# Crystals of three elements, calculated minimum optical phonon frequency and density

This table covers 9 crystals of three elements. Listed are minimum optical phonon frequency and density, calculated at the PBE level with VASP 6.6.1. The mean atomic mass is not a calculated result. It follows from the formula.

```
crystal   structure  min. optical phonon at Γ (cm⁻¹)  mean atomic mass (u)  density (g/cm³)
Al5AuS8       F-43m                               64                  42.0             3.73
Ti2AlGa        Cmmm                              123                  48.1             5.01
Ta2SiGe        Pmmm                              -91                 115.7            11.68
ScAuTe2         R3m                               18                 124.3             6.02
RuWMo2      Heusler                              -65                 119.2            12.76
Zn2CdS3        Imm2                               64                  56.6             4.27
YInN2      I4_1/amd                              112                  57.9             6.88
Si3Ge4Sn       Pmm2                               55                  61.7             4.33
AlAgS2        I-42d                               37                  49.7             3.82
```

The table shows a tendency for minimum optical phonon frequency to be lower where mean atomic mass is higher. An exception: ScAuTe2 has a mean atomic mass of 124.3 u against 115.7 u for Ta2SiGe, so the higher value, but a minimum optical phonon frequency of 18 cm⁻¹ against -91 cm⁻¹, which is higher.

Imaginary phonon frequencies appear in the table with a negative sign. One such frequency is enough to show that this form of the structure is not stable.